The mean nearest-neighbour distances of crystals of space group P3m1 as calculated

The table below lists the mean nearest-neighbour distances of 11 crystals of space group P3m1, as I calculated them with PET-OMat-S in UPET. No calculation was needed for the mean atomic mass, since the formula fixes it.

```
crystal,mean atomic mass (u),mean nearest-neighbour distance (Å)
Al3P2N,26.15,2.144
AlIn5N6,57.09,2.109
AlGaAg2S4,55.09,2.448
PtTeS,118.25,2.557
NaLiTaO2,48.58,2.122
CoRhRu,87.64,2.569
Al4GaInP6,39.86,2.392
ZnCdTe2,108.25,2.730
CoPt2Mo3Si3,91.24,2.464
ZrTiTaN3,60.34,2.191
Hf3TaFe8,96.93,2.560
```

In most pairs of crystals, the one with the higher mean atomic mass also has the larger mean nearest-neighbour distance. The tendency does not hold for AlIn5N6 and Al4GaInP6. The mean atomic mass of AlIn5N6 is higher (57.09 u against 39.86 u), but its mean nearest-neighbour distance (2.109 Å) is smaller than that of Al4GaInP6 (2.392 Å). In this table the largest mean nearest-neighbour distance belongs to ZnCdTe2, with 2.730 Å, and the smallest mean nearest-neighbour distance to AlIn5N6, with 2.109 Å.